Calculated here with LAK in VASP: density and band gap of 10 crystals of three elements, one row per crystal.

```
crystal   structure  density (g/cm³)  band gap (eV)
MgGeN2       Pna2_1              4.3           3.52
TiZnNi2     Heusler              7.4           0.00
In5As2P3      I-4m2              4.8           0.85
LiInO2         R-3m              5.7           3.14
Ga4As3P       P-43m              4.8           1.35
LiBrO3          R3m              2.8           4.25
NbVN2          Pmm2              7.0           0.00
Ta2NbSb        Ama2             12.5           0.00
Hf3WSi2          C2             12.1           0.00
Sr2SeS       P4/mmm              4.0           2.99
```

As a rule, though with exceptions, the band gap is smaller in crystals whose density is higher. Not every pair follows the tendency. The density of LiInO2 is higher than that of In5As2P3 (5.7 g/cm³ versus 4.8 g/cm³), while its band gap of 3.14 eV is larger than the 0.85 eV of In5As2P3.